## Single layers, calculated in-plane Young's modulus and minimum direct gap

The table below lists the in-plane Young's modulus and minimum direct gap of 8 single layers, calculated at the AM05 level with SIESTA.

```json
[
  {"crystal": "AgSbBr4", "in-plane Young's modulus (N/m)": 12.43, "minimum direct gap (eV)": 1.32},
  {"crystal": "NaSbBr4", "in-plane Young's modulus (N/m)": 13.74, "minimum direct gap (eV)": 2.18},
  {"crystal": "LiSbBr4", "in-plane Young's modulus (N/m)": 18.02, "minimum direct gap (eV)": 2.22},
  {"crystal": "Sn2SeS", "in-plane Young's modulus (N/m)": 31.91, "minimum direct gap (eV)": 1.14},
  {"crystal": "ZnCl2", "in-plane Young's modulus (N/m)": 35.25, "minimum direct gap (eV)": 5.00},
  {"crystal": "MgCl2", "in-plane Young's modulus (N/m)": 35.92, "minimum direct gap (eV)": 6.31},
  {"crystal": "Pb2SeS", "in-plane Young's modulus (N/m)": 49.89, "minimum direct gap (eV)": 1.44},
  {"crystal": "MoTe2", "in-plane Young's modulus (N/m)": 86.17, "minimum direct gap (eV)": 1.13}
]
```

For this set of crystals, knowing the minimum direct gap gives little guide to the in-plane Young's modulus. The largest minimum direct gap belongs to MgCl2 (6.31 eV) and the smallest to MoTe2 (1.13 eV).